This table covers 11 hydrogen interstitials. For each crystal it gives defect formation energy and maximum shift of a host atom, as calculated with PET-MAD-S 1.6 in UPET 0.3.1.

```
crystal   crystal structure                                                                   defect  defect formation energy (eV)  max. shift of a host atom (Å)
MgGeN2                 R-3m                                         H interstitial, cell of 29 atoms                         1.725                           0.28
TaN                 WC type                                         H interstitial, cell of 37 atoms                         1.129                           0.07
TaNbN2                P-6m2                                         H interstitial, cell of 37 atoms                         1.120                           0.06
W                       bcc                                         H interstitial, cell of 33 atoms                         1.109                           0.07
Nb2W2CN3                 Pm                                         H interstitial, cell of 25 atoms                         0.863                           0.07
ScZn12               I4/mmm                                         H interstitial, cell of 27 atoms                         0.649                           0.23
CuPt                 P4/mmm                                         H interstitial, cell of 25 atoms                         0.509                           0.15
TaW2                   Fmmm                                         H interstitial, cell of 37 atoms                         0.110                           0.06
LuH2                 I4/mmm  H interstitial, −2% biaxial strain in the (001) plane, cell of 25 atoms                        -0.185                           0.05
HfRh3            Cu3Au type                                         H interstitial, cell of 33 atoms                        -0.443                           0.02
Zr                      hcp                                         H interstitial, cell of 37 atoms                        -0.690                           0.02
```

The table shows a tendency. As the maximum shift of a host atom grows, the defect formation energy mostly grows as well. One exception is the H interstitial in CuPt. Its maximum shift of a host atom of 0.15 Å exceeds the 0.06 Å of the H interstitial in TaNbN2. Its defect formation energy, 0.509 eV, is nevertheless lower than the 1.120 eV of the H interstitial in TaNbN2.

The comparison of the H interstitial in ScZn12 with the H interstitial in TaN gives one more exception. The maximum shift of a host atom is 0.23 Å for the H interstitial in ScZn12 and 0.07 Å for the H interstitial in TaN, so the H interstitial in ScZn12 has the larger value. The defect formation energy is 0.649 eV for the H interstitial in ScZn12 and 1.129 eV for the H interstitial in TaN, which makes it lower for the H interstitial in ScZn12. Crystals that contain nitrogen number 4. Their defect formation energy averages 1.209 eV. The rest average 0.151 eV.